Below are 6 crystals that contain sulfur with their extinction coefficient at 589 nm, band gap and reflectance at 589 nm. The values come from mBJ calculations run in VASP. Relaxation of the structures was done earlier, using r2SCAN.

<table>
<tr><th>crystal</th><th>extinction coefficient at 589 nm</th><th>band gap (eV)</th><th>reflectance at 589 nm (%)</th></tr>
<tr><td>Ga2TeSeS (Cc)</td><td>0.00</td><td>2.61</td><td>20</td></tr>
<tr><td>AlGaTeSeS (Cc)</td><td>0.00</td><td>2.62</td><td>19</td></tr>
<tr><td>CaAu2SiS4 (I222)</td><td>0.00</td><td>1.79</td><td>18</td></tr>
<tr><td>Al2TeSeS (Cc)</td><td>0.00</td><td>3.17</td><td>18</td></tr>
<tr><td>CaAgAuSiS4 (C2)</td><td>0.01</td><td>1.70</td><td>18</td></tr>
<tr><td>CaAg2SiS4 (I222)</td><td>0.01</td><td>1.60</td><td>17</td></tr>
</table>

Among these crystals, Ga2TeSeS has the highest reflectance at 589 nm (20 %) and CaAg2SiS4 the lowest reflectance at 589 nm (17 %). In most pairs of crystals, the one with the higher extinction coefficient at 589 nm has the lower reflectance at 589 nm. The 3 crystals that contain selenium have a mean reflectance at 589 nm of 19 %. For the others, the mean is 18 %.